Table of formation energy and density of states near the Fermi level for crystals that contain palladium

Below are formation energy and density of states near the Fermi level of 8 crystals that contain palladium, all computed with rVV10 using VASP 6.6.1.

```
crystal	structure	formation energy (eV/atom)	DOS within 0.2 eV of the Fermi level (states/eV per atom)
Al4Ni3Pd	P4/mmm	-0.692	0.40
TaNbPdSe6	Cm	-0.630	0.17
PdSn	NiAs type	-0.471	0.54
Ti2PdPtSi4	Pm	-0.383	0.41
PdWSe2S2	Cm	-0.325	0.53
CoPd5I2	I4/mmm	-0.113	1.10
FePd2	P-3m1	-0.034	0.83
PdSe2	P6_3/mmc	-0.014	0.61
```

Broadly, a crystal with a higher density of states near the Fermi level also has a higher formation energy. This does not hold for CoPd5I2 and PdSe2. Although CoPd5I2 has the higher density of states near the Fermi level (1.10 states/eV per atom against 0.61 states/eV per atom), its formation energy of −0.113 eV/atom is lower than the −0.014 eV/atom of PdSe2. Of all entries, CoPd5I2 has the highest density of states near the Fermi level, at 1.10 states/eV per atom, and TaNbPdSe6 the lowest, at 0.17 states/eV per atom.